For 6 films that contain palladium, we calculated the surface energy, density of states near the Fermi level and work function with r2SCAN in GPAW, and the results are listed in the table.

| crystal | crystal structure | film | surface energy (J/m²) | DOS within 0.2 eV of the Fermi level (states/eV per atom) | work function (eV) |
|---|---|---|---|---|---|
| LaPd2Ge2(100) | I4/mmm | 4.3 Å | 1.2 | 0.685 | 4.0 |
| Pd4Se(001) | P-42_1c | 11.3 Å | 1.2 | 0.600 | 4.7 |
| NiPdSiGe(010) | Pmc2_1 | 11.8 Å | 1.7 | 0.462 | 4.3 |
| In3Pd2(11-20) | P-3m1 | 9.1 Å | 0.9 | 0.383 | 4.4 |
| LiPd2Sn(110) | Heusler | 8.9 Å | 1.0 | 0.377 | 4.3 |
| Ag2PdSn(100) | Pmmn | 9.4 Å | 0.8 | 0.369 | 4.6 |

The highest surface energy in the table belongs to NiPdSiGe(010), at 1.7 J/m², and the lowest to Ag2PdSn(100), at 0.8 J/m². On the whole, surface energy and density of states near the Fermi level move in the same direction here. Crystals with a higher surface energy mostly show a higher density of states near the Fermi level. A counterexample is NiPdSiGe(010), which has a higher surface energy than LaPd2Ge2(100) (1.7 J/m² against 1.2 J/m²) and still a density of states near the Fermi level that is lower (0.462 states/eV per atom against 0.685 states/eV per atom).